## Calculated electron affinity and minimum direct gap for films that contain selenium

This entry lists 12 films that contain selenium together with their electron affinity and minimum direct gap, which I obtained from HSE06+D3(BJ) calculations in VASP. The crystal structures were relaxed beforehand with PBEsol, not with the method used here.

```
crystal,crystal structure,film,electron affinity (eV),minimum direct gap (eV)
Sn3Se2O4(001),–,"8 Å, Se at the surface",5.10,1.382
LiAsSe2(110),C2/m,16.3 Å,4.85,0.472
GaCuSe2(110),I-42d,5.9 Å,4.54,1.832
Ag8SeO3(111),–,"11 Å, Se at the surface",4.10,1.754
CdHgTeSe(11-20),R3m,6.7 Å,4.04,1.688
ZnCd4Se2S3(100),Imm2,8.2 Å,3.85,2.683
Cd2HgSeS2(11-20),P3m1,4.2 Å,3.63,2.635
ZnSe(11-20),wurtzite,11.9 Å,3.33,3.052
Zn5Se2S3(110),–,"10 Å, Se at the surface",3.06,3.251
MgZn3SeS3(010),Cm,9.7 Å,3.04,3.731
Bi2SeO2(101),I4/mmm,11.1 Å,2.96,2.206
BaSe(001),rock salt,13.1 Å,2.09,2.699
```

In this set the electron affinity is smallest for BaSe(001) (2.09 eV) and largest for Sn3Se2O4(001) (5.10 eV). On the whole, the electron affinity is smaller where the minimum direct gap is larger. Compare ZnSe(11-20) with Bi2SeO2(101): the first has the larger minimum direct gap (3.052 eV against 2.206 eV) and still the larger electron affinity (3.33 eV against 2.96 eV). I note that ZnCd4Se2S3(100) and BaSe(001) share nearly the same minimum direct gap (2.683 eV, 2.699 eV) but differ clearly in electron affinity (3.85 eV, 2.09 eV).